Calculated defect formation energy and density of states near the Fermi level for point defects in crystals that contain nitrogen

The defect formation energy and density of states near the Fermi level of 11 point defects in crystals that contain nitrogen are tabulated below. I obtained them from calculations with PBE, carried out in Quantum ESPRESSO.

```
crystal    crystal structure                                                                      defect  defect formation energy (eV)  DOS within 0.4 eV of the Fermi level (states/eV per atom)
Al2GaAs2N               Imm2                                         Al-on-Ga antisite, cell of 30 atoms                         -0.86                                                       0.04
AlGaAsN                 P3m1                        As vacancy (next to 3 Al and 1 Ga), cell of 31 atoms                          1.09                                                       0.14
NbN                  WC type                                                Nb vacancy, cell of 53 atoms                          3.39                                                       0.19
Zr4C3N                  R-3m                             N-on-C antisite (site 1 of 2), cell of 32 atoms                         -1.73                                                       0.20
Hf4TiN5                 R-3m                                  Hf vacancy (site 2 of 2), cell of 29 atoms                          2.09                                                       0.25
Hf4TiCN4                 R3m                             C-on-N antisite (site 3 of 4), cell of 30 atoms                          1.11                                                       0.28
ZrN                   I4/mmm  H interstitial, −0.75% biaxial strain in the (001) plane, cell of 33 atoms                          1.47                                                       0.31
ZrTiN2                P4/mmm                                                Zr vacancy, cell of 31 atoms                          3.60                                                       0.40
WMoN2                   Cmce                          N vacancy (next to 4 Mo and 2 W), cell of 31 atoms                          1.63                                                       0.41
Ti4AlInN2              P-6m2                           In-on-Ti antisite (site 1 of 2), cell of 32 atoms                          3.76                                                       0.49
Ti4Cr2CN               P-3m1                                                 N vacancy, cell of 31 atoms                          3.57                                                       0.81
```

- The data show a positive link between density of states near the Fermi level and defect formation energy, although some crystals may not follow it.
- I find that the C-on-N antisite in Hf4TiCN4 and the Nb vacancy in NbN break the tendency. The C-on-N antisite in Hf4TiCN4 has the higher density of states near the Fermi level (0.28 states/eV per atom to 0.19 states/eV per atom), while its defect formation energy, 1.11 eV, is lower than that of the Nb vacancy in NbN, 3.39 eV.
- I split the table into the 5 crystals that contain titanium and the remainder. The mean density of states near the Fermi level is 0.45 states/eV per atom in the first group and 0.21 states/eV per atom in the second.
- The density of states near the Fermi level ranges from 0.04 states/eV per atom for the Al-on-Ga antisite in Al2GaAs2N to 0.81 states/eV per atom for the N vacancy in Ti4Cr2CN.

For the defects, which are neutral, the energies assume exchange of atoms with the pure elements.